# Table: Young's modulus and minimum optical phonon frequency of crystals that contain nickel

The following table covers 15 crystals that contain nickel. It shows their calculated Young's modulus and minimum optical phonon frequency, obtained with EAM in LAMMPS. The mean atomic mass is not a calculated result. It follows directly from the formula of each crystal.

```
crystal             Young's modulus (GPa)  min. optical phonon at Γ (cm⁻¹)  mean atomic mass (u)
Co3Ni2Pd (P3m1)                       171                             59.1                    67
Co2NiPd (P2_1/m)                      148                            102.1                    71
Ni2PdPt (P4/mmm)                      151                             90.8                   105
FeCoNi2 (Pmma)                        170                            116.4                    58
Fe2Co2Ni7Pt (Pmm2)                    177                             90.4                    70
Al3CoNi (R3m)                         157                            102.2                    40
FeNi2 (Pmmm)                          342                            128.1                    58
Fe4Ni (C2/m)                          191                            127.5                    56
Fe6Co2NiPt3 (Amm2)                    117                             43.5                    91
Ni4Pd (Immm)                          162                             94.0                    68
Fe4Ni3Pt (Cmmm)                       131                             87.7                    74
Fe3CoNi4Pd4 (Pmm2)                    135                             79.6                    74
NiPd (WC type)                        125                             98.7                    83
CoNi8Pt3 (Pmmm)                       184                             76.3                    93
Co2NiCu3 (P4/mmm)                     172                             97.4                    61
```

FeNi2 has the highest minimum optical phonon frequency in the table, 128.1 cm⁻¹. At the other end, Fe6Co2NiPt3 has the lowest minimum optical phonon frequency, 43.5 cm⁻¹. For most crystals here, the mean atomic mass and the minimum optical phonon frequency change in opposite directions. A higher mean atomic mass usually comes with a lower minimum optical phonon frequency. The tendency does not hold everywhere. Take NiPd and Co3Ni2Pd. The mean atomic mass of NiPd is 83 u and that of Co3Ni2Pd is 67 u, so NiPd has the higher mean atomic mass. Even so, the minimum optical phonon frequency of NiPd is higher than that of Co3Ni2Pd, 98.7 cm⁻¹ compared with 59.1 cm⁻¹. Co3Ni2Pd has a mean atomic mass of 67 u and Ni4Pd one of 68 u, so the two are nearly equal in this respect. Their minimum optical phonon frequency tells a different story: 59.1 cm⁻¹ for Co3Ni2Pd, 94.0 cm⁻¹ for Ni4Pd.